The table lists the Young's modulus and mean nearest-neighbour distance of 8 crystals that contain zinc, calculated with MACE-MPA-0 in MACE.

| crystal | structure | Young's modulus (GPa) | mean nearest-neighbour distance (Å) |
|---|---|---|---|
| Sr2ZnPd2 | C2/c | 54.29 | 2.85 |
| ZnHgSe2 | Pna2_1 | 47.08 | 2.54 |
| MgTi4ZnS8 | F-43m | 74.62 | 2.38 |
| SrCa3Zn2N4 | Amm2 | 104.21 | 2.09 |
| ZnGa4CdO8 | F-43m | 160.19 | 2.03 |
| MgZnSn2O6 | Cm | 70.98 | 2.01 |
| ZnBe10CdO12 | P1 | 230.32 | 1.68 |
| ZnBe3O4 | Amm2 | 188.30 | 1.67 |

Sr2ZnPd2 has the largest mean nearest-neighbour distance in the table (2.85 Å), and ZnBe3O4 has the smallest mean nearest-neighbour distance (1.67 Å). A larger mean nearest-neighbour distance is mostly accompanied by a lower Young's modulus.

Compared with MgZnSn2O6, SrCa3Zn2N4 has a larger mean nearest-neighbour distance (2.09 Å against 2.01 Å), while its Young's modulus is higher (104.21 GPa against 70.98 GPa). Mean nearest-neighbour distance is almost the same for ZnGa4CdO8 and MgZnSn2O6 (2.03 Å, 2.01 Å), whereas their Young's modulus values are 160.19 GPa and 70.98 GPa.